Table 1 gives calculated values of surface energy and mean nearest-neighbour distance for 9 films that contain cobalt. The calculations used MACE-MPA-0 and were run in MACE.

```
crystal        crystal structure   film  surface energy (J/m²)  mean nearest-neighbour distance (Å)
CoRh(100)                   C2/m  8.3 Å                    2.0                                 2.52
Al2CoIr(110)              P4/mmm  6.2 Å                    2.0                                 2.49
CoAg(11-20)                 R-3m  6.8 Å                    1.0                                 2.49
MnGaCo2(110)             Heusler  6.1 Å                    2.0                                 2.45
CoB(100)                    Pnma  7.6 Å                    2.6                                 1.94
TiAlCoNi(110)               P4mm  8.4 Å                    1.8                                 2.46
CoNiPd(11-20)               P3m1  5.3 Å                    1.8                                 2.42
Al2CoAg(110)                P4mm  9.0 Å                    1.0                                 2.48
NbAlCo2(110)              P4/mmm  7.9 Å                    2.1                                 2.49
```

Across the table, the mean nearest-neighbour distance is largest for CoRh(100) and smallest for CoB(100). The two values are 2.52 Å and 1.94 Å. No systematic trend links the surface energy to the mean nearest-neighbour distance in this set.